Computed values of density, mean nearest-neighbour distance, lattice parameter b and lattice parameter c for crystals of space group Cmme that contain silicon

This table contains 7 crystals of space group Cmme that contain silicon together with their density, mean nearest-neighbour distance, lattice parameter b and lattice parameter c. None of the values were taken from elsewhere, since I calculated all of them with PBE in GPAW.

| crystal | density (g/cm³) | mean nearest-neighbour distance (Å) | b (Å) | c (Å) |
|---|---|---|---|---|
| CoMoSi4 | 5.7 | 2.4469 | 7.7272 | 8.855 |
| RuMoSi4 | 6.3 | 2.5148 | 7.7703 | 9.194 |
| WMoSi4 | 7.9 | 2.6090 | 7.8775 | 9.124 |
| TiMoSi4 | 5.1 | 2.6315 | 8.0390 | 9.145 |
| NbMoSi4 | 5.9 | 2.6452 | 8.0488 | 9.195 |
| HfMoSi4 | 7.1 | 2.6350 | 8.2342 | 9.394 |
| ZrMoSi4 | 5.5 | 2.6214 | 8.2414 | 9.472 |

I found the largest mean nearest-neighbour distance for NbMoSi4, at 2.6452 Å, while the smallest belongs to CoMoSi4, at 2.4469 Å. There is a rough trend in the table. The crystals with a larger mean nearest-neighbour distance usually also have a larger lattice parameter b. An example that breaks the pattern is NbMoSi4 compared with ZrMoSi4. Its mean nearest-neighbour distance (2.6452 Å) is larger than that of ZrMoSi4 (2.6214 Å), and still its lattice parameter b (8.0488 Å) is smaller than the 8.2414 Å of ZrMoSi4. For TiMoSi4 2.6315 Å, ZrMoSi4 2.6214 Å, HfMoSi4 2.6350 Å, where only one element changes down a group, I found that the mean nearest-neighbour distance neither increases nor decreases throughout.